### Summary of outward shift of the neighbours, maximum shift of a host atom and gap between filled and empty levels in point defects in crystals that contain lead

For 7 point defects in crystals that contain lead, we calculated the outward shift of the neighbours, maximum shift of a host atom and gap between filled and empty levels with PBEsol, using VASP, and collect the results here.

| crystal | crystal structure | defect | mean outward shift of neighbours (Å) | max. shift of a host atom (Å) | gap between filled and empty levels (eV) |
|---|---|---|---|---|---|
| GePb2S4 | P2_1/c | Ge vacancy, cell of 27 atoms | -0.44 | 1.6 | 1.4 |
| Si2PbC3 | P6_3mc | Si-on-Pb antisite, cell of 36 atoms | -0.27 | 0.3 | 0.4 |
| SnPbTe2 | R-3m | Sn-on-Pb antisite, cell of 28 atoms | -0.05 | 0.1 | 0.2 |
| Sn2Pb3Se2S3 | R3m | Sn-on-Se antisite (site 1 of 2), cell of 30 atoms | 0.01 | 0.1 | 0.0 |
| PbTe | rock salt | Pb-on-Te antisite, cell of 32 atoms | 0.01 | 0.0 | 0.0 |
| SnPb3Te4 | Pm-3m | Pb-on-Sn antisite, cell of 32 atoms | 0.04 | 0.0 | 0.1 |
| SnPbSe2 | P4/mmm | Pb-on-Se antisite (next to 4 Pb and 2 Sn), cell of 32 atoms | 0.07 | 0.1 | 0.0 |

Taken as a group, the 4 crystals that contain tin have a mean gap between filled and empty levels of 0.1 eV, while the others have one of 0.6 eV. On the whole, entries whose outward shift of the neighbours is larger show a smaller gap between filled and empty levels. The Pb-on-Sn antisite in SnPb3Te4 runs against this trend: its outward shift of the neighbours is larger than that of the Sn-on-Se antisite in Sn2Pb3Se2S3 (0.04 Å against 0.01 Å), yet its gap between filled and empty levels, at 0.1 eV, is larger than the 0.0 eV of the Sn-on-Se antisite in Sn2Pb3Se2S3.